Here we look at 16 crystals that contain vanadium. Their minimum direct gap, mean nearest-neighbour distance and density were calculated with PBE, using CP2K, and are given in the table.

<table>
<tr><th>crystal</th><th>structure</th><th>minimum direct gap (eV)</th><th>mean nearest-neighbour distance (Å)</th><th>density (g/cm³)</th></tr>
<tr><td>VAlO4</td><td>P6_3mc</td><td>3.2</td><td>1.72</td><td>1.83</td></tr>
<tr><td>Y2VGaO7</td><td>Cm</td><td>2.9</td><td>1.86</td><td>4.17</td></tr>
<tr><td>VBO4</td><td>I-4</td><td>2.8</td><td>1.51</td><td>2.32</td></tr>
<tr><td>Y2VAlO7</td><td>Cm</td><td>2.7</td><td>1.84</td><td>3.85</td></tr>
<tr><td>Li4VInO6</td><td>Cm</td><td>2.6</td><td>1.83</td><td>3.30</td></tr>
<tr><td>V2Zn2O7</td><td>C2/m</td><td>2.5</td><td>1.77</td><td>3.98</td></tr>
<tr><td>V2CdO6</td><td>C2/m</td><td>2.5</td><td>1.78</td><td>3.87</td></tr>
<tr><td>VGaSb4O10</td><td>Cm</td><td>2.3</td><td>1.92</td><td>5.07</td></tr>
<tr><td>Ta3VO10</td><td>Amm2</td><td>1.9</td><td>1.83</td><td>5.40</td></tr>
<tr><td>VInC2</td><td>R3m</td><td>1.2</td><td>1.96</td><td>5.55</td></tr>
<tr><td>VInO4</td><td>P-42_1m</td><td>1.1</td><td>1.89</td><td>5.34</td></tr>
<tr><td>Li2TaVO6</td><td>P4/m</td><td>1.0</td><td>1.99</td><td>5.34</td></tr>
<tr><td>VGaO4</td><td>P-42_1m</td><td>0.8</td><td>1.83</td><td>4.84</td></tr>
<tr><td>VGaSb4S10</td><td>Cm</td><td>0.7</td><td>2.38</td><td>3.75</td></tr>
<tr><td>TiVO3</td><td>R3c</td><td>0.6</td><td>1.97</td><td>4.72</td></tr>
<tr><td>VGaSb4Se10</td><td>Cm</td><td>0.4</td><td>2.51</td><td>4.85</td></tr>
</table>

When we compare the minimum direct gap with the mean nearest-neighbour distance, we see that a larger minimum direct gap usually comes with a smaller mean nearest-neighbour distance. This does not hold for VGaSb4O10 and VGaO4, though: the minimum direct gap of VGaSb4O10 is larger (2.3 eV compared with 0.8 eV), yet its mean nearest-neighbour distance is larger than that of VGaO4 (1.92 Å compared with 1.83 Å). The 13 crystals that contain oxygen have a mean minimum direct gap of 2.1 eV, compared with 0.8 eV for the others. VAlO4 comes out with the largest minimum direct gap in the table, 3.2 eV, while VGaSb4Se10 has the smallest, 0.4 eV.